## Calculated ionisation energy, electron affinity and band gap of single layers

Here you will find 10 single layers, each with its ionisation energy, electron affinity and band gap. None of these values are measured. They come from HSE06@PBE calculations run in GPAW 26.7.0. The structures used here are not relaxed with the same method. They were relaxed earlier with r2SCAN+D3(BJ).

```json
[
  {"crystal": "SnH4N2F2", "ionisation energy (eV)": 6.9, "electron affinity (eV)": 1.87, "band gap (eV)": 5.00},
  {"crystal": "W2SeS3", "ionisation energy (eV)": 5.7, "electron affinity (eV)": 3.41, "band gap (eV)": 2.30},
  {"crystal": "AlCl3", "ionisation energy (eV)": 8.9, "electron affinity (eV)": 1.79, "band gap (eV)": 7.10},
  {"crystal": "SnS2", "ionisation energy (eV)": 7.3, "electron affinity (eV)": 4.91, "band gap (eV)": 2.43},
  {"crystal": "Hf2SnS6", "ionisation energy (eV)": 7.1, "electron affinity (eV)": 5.18, "band gap (eV)": 1.97},
  {"crystal": "WMoSe4", "ionisation energy (eV)": 5.3, "electron affinity (eV)": 3.37, "band gap (eV)": 1.96},
  {"crystal": "AlTe", "ionisation energy (eV)": 5.3, "electron affinity (eV)": 2.85, "band gap (eV)": 2.48},
  {"crystal": "MgCd2Cl6", "ionisation energy (eV)": 8.9, "electron affinity (eV)": 3.37, "band gap (eV)": 5.55},
  {"crystal": "MgI2", "ionisation energy (eV)": 7.0, "electron affinity (eV)": 2.38, "band gap (eV)": 4.61},
  {"crystal": "InTe", "ionisation energy (eV)": 5.8, "electron affinity (eV)": 3.58, "band gap (eV)": 2.18}
]
```

The band gap ranges from 1.96 eV for WMoSe4 to 7.10 eV for AlCl3. As a rule, the band gap is smaller where the electron affinity is larger. This is a tendency, not a strict law. SnS2 and WMoSe4 are an example where the tendency fails: the electron affinity of SnS2 is larger (4.91 eV against 3.37 eV), and still its band gap, 2.43 eV, is larger than the 1.96 eV found for WMoSe4. The mean band gap is 2.23 eV among the 3 crystals that contain sulfur and 4.13 eV among the others.